Formation energy, mean nearest-neighbour distance and maximum zone-centre phonon frequency without LO shift of crystals of space group Pm that contain platinum

Using UPET and PET-OMat-S, the formation energy, mean nearest-neighbour distance and maximum zone-centre phonon frequency without LO shift were calculated for 13 crystals of space group Pm that contain platinum, as listed in the table below.

```
crystal        formation energy (eV/atom)  mean nearest-neighbour distance (Å)  max. phonon at Γ, no LO shift (cm⁻¹)
In2Hg3Pt3                          -0.114                               2.7793                                 184.2
Ga2Hg3Pt3                          -0.184                               2.6529                                 229.2
Fe3Ni5PdPt3                        -0.138                               2.5342                                 243.2
CoNiPt2Ge4                         -0.374                               2.4159                                 269.6
PdPt3SiGe3                         -0.507                               2.4883                                 350.7
Ni2PdPtSi2Ge2                      -0.421                               2.3722                                 359.8
Pt3RuSiGe3                         -0.485                               2.4754                                 361.3
Pd3Pt2RuSi3                        -0.587                               2.4265                                 378.8
VNi2PtSi4                          -0.310                               2.3314                                 413.7
PdPt2RuSi4                         -0.649                               2.4325                                 415.1
NiPt3Si4                           -0.614                               2.3874                                 425.8
CoNi2PtSi4                         -0.539                               2.3121                                 432.9
Ti3PtSi4                           -0.592                               2.4716                                 438.6
```

In2Hg3Pt3 has the highest formation energy in the table, at -0.114 eV/atom, and PdPt2RuSi4 the lowest, at -0.649 eV/atom. Crystals with a higher formation energy mostly have a lower maximum zone-centre phonon frequency without LO shift. VNi2PtSi4 does not fit this tendency. Its formation energy is higher than that of PdPt3SiGe3 (-0.310 eV/atom against -0.507 eV/atom), yet its maximum zone-centre phonon frequency without LO shift is higher (413.7 cm⁻¹ against 350.7 cm⁻¹). Averaged over the 9 crystals that contain silicon, the formation energy is -0.523 eV/atom. For the rest it is -0.203 eV/atom.